For this exercise I calculated the minimum direct gaps of 11 crystals of space group P6_3/mmc with HSE06@PBE, running GPAW, and collected the results in the table below. All calculations start from structures relaxed with another method, PBE. I did not calculate the mean atomic mass. It comes directly from the chemical formula.

```json
[
  {"crystal": "SrReH9", "mean atomic mass (u)": 26, "minimum direct gap (eV)": 4.8},
  {"crystal": "BiF3", "mean atomic mass (u)": 66, "minimum direct gap (eV)": 6.7},
  {"crystal": "AlN", "mean atomic mass (u)": 20, "minimum direct gap (eV)": 4.5},
  {"crystal": "NaNbSe2", "mean atomic mass (u)": 68, "minimum direct gap (eV)": 1.6},
  {"crystal": "CsMgBr3", "mean atomic mass (u)": 79, "minimum direct gap (eV)": 5.2},
  {"crystal": "K3As", "mean atomic mass (u)": 48, "minimum direct gap (eV)": 0.7},
  {"crystal": "CaReH9", "mean atomic mass (u)": 21, "minimum direct gap (eV)": 4.5},
  {"crystal": "Li3As", "mean atomic mass (u)": 24, "minimum direct gap (eV)": 2.5},
  {"crystal": "GaN", "mean atomic mass (u)": 42, "minimum direct gap (eV)": 2.2},
  {"crystal": "Li3Sb", "mean atomic mass (u)": 36, "minimum direct gap (eV)": 2.5},
  {"crystal": "BaReH9", "mean atomic mass (u)": 30, "minimum direct gap (eV)": 5.0}
]
```

The largest minimum direct gap in the table belongs to BiF3 (6.7 eV), the smallest to K3As (0.7 eV). In this table, mean atomic mass and minimum direct gap are not related in any clear way. Along CaReH9 4.5 eV, SrReH9 4.8 eV, BaReH9 5.0 eV only one element is replaced, each time by the next one down the same group, and the minimum direct gap goes up every time.